Films with (010) faces that contain silicon: work function and surface energy

The table lists 9 films with (010) faces that contain silicon together with their work function and surface energy, calculated with PBEsol in VASP 6.6.1.

\begin{tabular}{lrrrr}
\hline
crystal & crystal structure & film & work function (eV) & surface energy (J/m²) \\
\hline
PdPtSi2(010) & Pmn2\_1 & 16.6 Å & 4.93 & 1.8 \\
PtIrSi2(010) & Pmc2\_1 & 12.0 Å & 4.76 & 2.4 \\
TiWSi4(010) & Amm2 & 6.7 Å & 4.69 & 2.0 \\
TiVSi4(010) & Amm2 & 5.2 Å & 4.58 & 2.1 \\
WSiGe(010) & Pmmn & 16.0 Å & 4.53 & 2.2 \\
W3MoSi8(010) & Immm & 11.7 Å & 4.51 & 2.8 \\
TiNbSi4(010) & P2\_1/m & 3.6 Å & 4.43 & 1.9 \\
Ti2SiGe(010) & C2/m & 7.3 Å & 4.05 & 1.8 \\
ZrHfPdPtSi2(010) & Pmc2\_1 & 15.1 Å & 3.67 & 2.5 \\
\hline
\end{tabular}

For the crystals in the table, the work function does not follow the surface energy in any evident way. Of all crystals listed, PdPtSi2(010) has the largest work function (4.93 eV) and ZrHfPdPtSi2(010) the smallest (3.67 eV).